I calculated the formation energy, volume per atom and minimum direct gap of 16 crystals that contain lead with PBEsol, using VASP, and put the results in the table below. The average atomic mass is fixed by the formula, so it doesn't depend on the calculations.

| crystal | formation energy (eV/atom) | volume per atom (Å³) | minimum direct gap (eV) | mean atomic mass (u) |
|---|---|---|---|---|
| CaHf2PbO6 (Amm2) | -3.05 | 13.37 | 3.29 | 70.03 |
| SrTi2PbO6 (Imm2) | -2.85 | 12.07 | 2.16 | 48.65 |
| BaSrZrPbO6 (F-43m) | -2.57 | 14.87 | 2.52 | 61.94 |
| Zr2HfPb3O9 (Cmmm) | -2.56 | 14.13 | 2.37 | 75.10 |
| HfSnPb2O6 (R3m) | -2.13 | 13.90 | 2.97 | 80.76 |
| Mg2GePbO4 (Cm) | -1.72 | 13.13 | 1.72 | 49.05 |
| Ge3PbO8 (C2/m) | -1.51 | 10.48 | 0.33 | 46.09 |
| Cs2Pb2IBr5 (Cmmm) | -1.37 | 41.96 | 1.46 | 120.66 |
| Pb2TeO5 (C2/c) | -1.23 | 14.70 | 2.26 | 77.75 |
| MgZr2PbS6 (Pmm2) | -1.14 | 27.08 | 1.67 | 60.63 |
| Zn2Pb3Se2S3 (R3m) | -0.43 | 28.60 | 1.01 | 100.65 |
| Pb5Te2SeS2 (I4mm) | -0.42 | 29.79 | 0.46 | 143.43 |
| Pb3Te2Se (I4/mmm) | -0.41 | 31.80 | 0.30 | 159.30 |
| ZnPb3Te2Se2 (R3m) | -0.37 | 28.22 | 0.57 | 137.52 |
| Zn4PbTe5 (R3m) | -0.31 | 30.80 | 1.17 | 110.67 |
| CdPb2Te2Se (P3m1) | -0.24 | 38.99 | 1.30 | 143.50 |

I get the largest volume per atom for Cs2Pb2IBr5, 41.96 Å³, and the smallest volume per atom for Ge3PbO8, 10.48 Å³. In general, the mean atomic mass and the volume per atom go up together here. Where the mean atomic mass is higher, the volume per atom tends to be larger too. One case that doesn't fit is HfSnPb2O6 compared with MgZr2PbS6. The mean atomic mass of HfSnPb2O6 is 80.76 u and that of MgZr2PbS6 is 60.63 u, but the volume per atom of HfSnPb2O6 (13.90 Å³) is smaller than the 27.08 Å³ of MgZr2PbS6. Zr2HfPb3O9 and BaSrZrPbO6 break the trend as well. Zr2HfPb3O9 has the higher mean atomic mass of the two (75.10 u vs. 61.94 u), but its volume per atom of 14.13 Å³ is smaller than the 14.87 Å³ I get for BaSrZrPbO6. Averaged over the 8 crystals that contain oxygen, the volume per atom is 13.33 Å³. For the rest it is 32.16 Å³.